Results for crystals that contain silicon: transverse speed of sound and shear modulus

For 19 crystals that contain silicon, the transverse speed of sound and shear modulus were calculated with PET-MAD-S 1.6 using UPET and are given below.

```
crystal	transverse speed of sound (km/s)	shear modulus (GPa)
Si4GeC5 (P3m1)	6.69	170
Si4GeC5 (Cm)	6.69	171
Si5Ge2C5 (Pmm2)	4.82	91
Si4GeC (Imm2)	4.52	67
Si5Ge2C3 (P3m1)	4.47	77
Zr4AlSiN2 (P-6m2)	3.98	92
TiWSi2Ge2 (F222)	3.75	117
Si5GeP8 (Cc)	3.72	36
Si6GeSn3C2 (P3)	3.64	59
TiTa2Si2 (P4/mbm)	3.55	128
Ti2Ta2Si3Ge (Pm)	3.04	75
Si3Ge2PbC2 (P3m1)	2.90	46
SiGe3Sn2 (Cmc2_1)	2.69	37
HfSi2Ge2SnN8 (Pm)	2.61	38
TaSi4Ge4C (R3m)	2.56	34
Ca2AuPd3Si4 (C222)	2.53	43
TiPt3Si4 (Pm)	2.48	63
Pd4SiGe3 (Pm)	2.42	52
Cu4SiSn3P8 (C2)	2.20	22
```

The highest shear modulus belongs to Si4GeC5 (Cm) (171 GPa), the lowest to Cu4SiSn3P8 (22 GPa). In most cases, the shear modulus is higher where the transverse speed of sound is higher. Si5GeP8 departs from this trend: its transverse speed of sound of 3.72 km/s exceeds the 2.48 km/s of TiPt3Si4, yet its shear modulus of 36 GPa is lower than the 63 GPa of TiPt3Si4.